Calculated formation energy and lattice parameter a for crystals of space group P4mm that contain ruthenium

I calculated the formation energy and lattice parameter a for 10 crystals of space group P4mm that contain ruthenium with PET-OMat-S, using UPET, and put the results in the table below.

```
crystal      formation energy (eV/atom)  a (Å)
Ti2Al3IrRu4                       -0.79   3.05
Al3NiCuRu                         -0.54   3.02
Ti2CuRu                           -0.20   3.16
TiNiIrRu                          -0.20   3.14
TaCoPtRu                          -0.17   3.22
Ru4AsP                            -0.11   3.83
Ru4SbP                             0.02   3.90
Mn3Ru3Sn2                          0.14   4.02
IrRuGePb                           0.19   3.09
Ru4BiP                             0.25   3.89
```

Broadly, the crystals with a larger lattice parameter a are the ones with a higher formation energy, though there are exceptions. TaCoPtRu and IrRuGePb go against it. The lattice parameter a of TaCoPtRu is larger than that of IrRuGePb (3.22 Å and 3.09 Å), but the formation energy of TaCoPtRu is lower: -0.17 eV/atom compared with 0.19 eV/atom. Taking the 3 crystals that contain titanium as one group, their mean formation energy is -0.40 eV/atom, while the other crystals average -0.03 eV/atom.